**Calculated electron affinity, band gap and ionisation energy for films with (100) faces that contain oxygen**

Below are the electron affinity, band gap and ionisation energy of 19 films with (100) faces that contain oxygen. All values were calculated with PBE in VASP 6.6.1. The calculations used crystal structures that had been relaxed beforehand with PBEsol.

```json
[
  {"crystal": "SiO2(100)", "crystal structure": "rutile", "film": "8.4 Å", "electron affinity (eV)": 3.935, "band gap (eV)": 4.72, "ionisation energy (eV)": 8.7},
  {"crystal": "MgGeO3(100)", "crystal structure": "C2/m", "film": "12.4 Å", "electron affinity (eV)": 4.914, "band gap (eV)": 2.97, "ionisation energy (eV)": 7.9},
  {"crystal": "TiSiO4(100)", "crystal structure": "Cmmm", "film": "6.2 Å", "electron affinity (eV)": 4.608, "band gap (eV)": 3.17, "ionisation energy (eV)": 7.8},
  {"crystal": "PbO2(100)", "crystal structure": "Pbcn", "film": "10.1 Å", "electron affinity (eV)": 7.515, "band gap (eV)": 0.20, "ionisation energy (eV)": 7.7},
  {"crystal": "NbAlO4(100)", "crystal structure": "C2/m", "film": "11.6 Å", "electron affinity (eV)": 4.323, "band gap (eV)": 3.36, "ionisation energy (eV)": 7.7},
  {"crystal": "HgSO4(100)", "crystal structure": "Pmn2_1", "film": "13.1 Å", "electron affinity (eV)": 5.947, "band gap (eV)": 1.59, "ionisation energy (eV)": 7.5},
  {"crystal": "HfTiO4(100)", "crystal structure": "Pmn2_1", "film": "7.8 Å", "electron affinity (eV)": 3.439, "band gap (eV)": 3.93, "ionisation energy (eV)": 7.4},
  {"crystal": "Al2O3(100)", "crystal structure": "C2/m", "film": "11.5 Å", "electron affinity (eV)": 2.556, "band gap (eV)": 4.36, "ionisation energy (eV)": 6.9},
  {"crystal": "ZrSi3O8(100)", "crystal structure": "Cmmm", "film": "9.1 Å", "electron affinity (eV)": 4.818, "band gap (eV)": 1.98, "ionisation energy (eV)": 6.8},
  {"crystal": "GaInO3(100)", "crystal structure": "C2/m", "film": "6.3 Å", "electron affinity (eV)": 4.720, "band gap (eV)": 2.03, "ionisation energy (eV)": 6.7},
  {"crystal": "Sr2ZrTiO6(100)", "crystal structure": "I4/m", "film": "11.2 Å", "electron affinity (eV)": 3.120, "band gap (eV)": 2.99, "ionisation energy (eV)": 6.1},
  {"crystal": "Mg2Si2SO5(100)", "crystal structure": "–", "film": "12 Å, S at the surface", "electron affinity (eV)": 3.315, "band gap (eV)": 2.55, "ionisation energy (eV)": 5.9},
  {"crystal": "BaSrHf2O6(100)", "crystal structure": "I-42m", "film": "11.6 Å", "electron affinity (eV)": 2.087, "band gap (eV)": 3.70, "ionisation energy (eV)": 5.8},
  {"crystal": "ZrO2(100)", "crystal structure": "P4_2/nmc", "film": "10.8 Å", "electron affinity (eV)": 2.273, "band gap (eV)": 3.49, "ionisation energy (eV)": 5.8},
  {"crystal": "BaCO3(100)", "crystal structure": "C2/m", "film": "10.1 Å", "electron affinity (eV)": 1.372, "band gap (eV)": 3.85, "ionisation energy (eV)": 5.2},
  {"crystal": "Hf2Ti2TeO7(100)", "crystal structure": "–", "film": "12 Å, Te at the surface", "electron affinity (eV)": 4.600, "band gap (eV)": 0.49, "ionisation energy (eV)": 5.1},
  {"crystal": "Sb2PClO(100)", "crystal structure": "P4/nmm", "film": "3.9 Å", "electron affinity (eV)": 4.140, "band gap (eV)": 0.77, "ionisation energy (eV)": 4.9},
  {"crystal": "SrCaO4(100)", "crystal structure": "I422", "film": "7.3 Å", "electron affinity (eV)": 1.338, "band gap (eV)": 2.29, "ionisation energy (eV)": 3.6},
  {"crystal": "CsRbO2(100)", "crystal structure": "Imm2", "film": "4.2 Å", "electron affinity (eV)": 0.976, "band gap (eV)": 0.96, "ionisation energy (eV)": 1.9}
]
```

Crystals with a higher ionisation energy mostly have a larger electron affinity as well. Al2O3(100) goes against this tendency: its ionisation energy is higher than that of Hf2Ti2TeO7(100) (6.9 eV against 5.1 eV), yet its electron affinity is smaller (2.556 eV against 4.600 eV). The 3 crystals that contain strontium have a mean electron affinity of 2.182 eV, while the others have one of 3.966 eV. The largest electron affinity belongs to PbO2(100), at 7.515 eV, while CsRbO2(100) has the smallest, at 0.976 eV. Although TiSiO4(100) and PbO2(100) are close in ionisation energy (7.8 eV against 7.7 eV), their electron affinities are clearly apart: 4.608 eV for TiSiO4(100) and 7.515 eV for PbO2(100).